# Calculated band gap and c/a ratio of crystals of three elements

The table below lists the calculated band gap and c/a ratio of 10 crystals of three elements, obtained with PBEsol in the unnamed plane-wave code. Only the mean atomic mass is not computed here. It is fixed by the formula of each crystal.

```
crystal	structure	mean atomic mass (u)	band gap (eV)	c/a
MnCoGe	P6_3/mmc	62.2	0.00	1.25
HgSb2O6	P-31m	60.0	0.53	0.92
Sr2SnO4	I4/mmm	51.1	2.86	3.08
CdSiP2	chalcopyrite	50.6	1.24	1.86
LaNbO4	I4_1/a	49.3	4.20	2.14
LiOsO3	R3c	49.0	0.00	2.63
V2AlC	P6_3/mmc	35.2	0.00	4.53
CaSnF6	R-3	34.1	5.66	2.49
KCrO2	P6_3/mmc	30.8	1.04	3.84
LiNbO3	R3c	29.6	3.51	2.69
```

The largest c/a ratio in the table belongs to V2AlC (4.53), and the smallest to HgSb2O6 (0.92). There is a general trend for the c/a ratio to be smaller where the mean atomic mass is higher. Sr2SnO4 does not fit this tendency: its mean atomic mass is higher than that of CaSnF6 (51.1 u against 34.1 u), yet its c/a ratio is larger (3.08 against 2.49).